The table lists the effective electron mass and mean nearest-neighbour distance of 11 sheets that contain antimony, calculated with rVV10 in the unnamed code.

```
crystal              form  electron mass (mₑ)  mean nearest-neighbour distance (Å)
SnBiSbTe4    single layer                0.10                               3.1306
Bi3SbTe6         2 layers                0.08                               3.1158
Bi3SbTe5Se       2 layers                0.08                               3.0442
SnSb2Te2Se2  single layer                0.10                               2.9746
BiSbTeSe2    single layer                0.09                               2.9530
Sb6Te4Se4S   single layer                0.11                               2.9494
GeSb2Te2Se2  single layer                0.10                               2.9079
ScSbTe2Se    single layer                0.26                               2.8912
InSbS            4 layers                0.18                               2.6766
ScGe2SbS5    single layer                3.08                               2.6738
MnSb2F12         2 layers                0.77                               1.9498
```

- On the whole, the effective electron mass and the mean nearest-neighbour distance move in opposite directions: where the effective electron mass is larger, the mean nearest-neighbour distance is mostly smaller.
- Compare SnBiSbTe4 with Bi3SbTe5Se: the effective electron mass is larger for SnBiSbTe4 (0.10 mₑ) than for Bi3SbTe5Se (0.08 mₑ), while the mean nearest-neighbour distance of SnBiSbTe4 (3.1306 Å) is larger than that of Bi3SbTe5Se (3.0442 Å). This is an exception to the tendency.
- The largest mean nearest-neighbour distance belongs to SnBiSbTe4, at 3.1306 Å. The smallest mean nearest-neighbour distance belongs to MnSb2F12, at 1.9498 Å.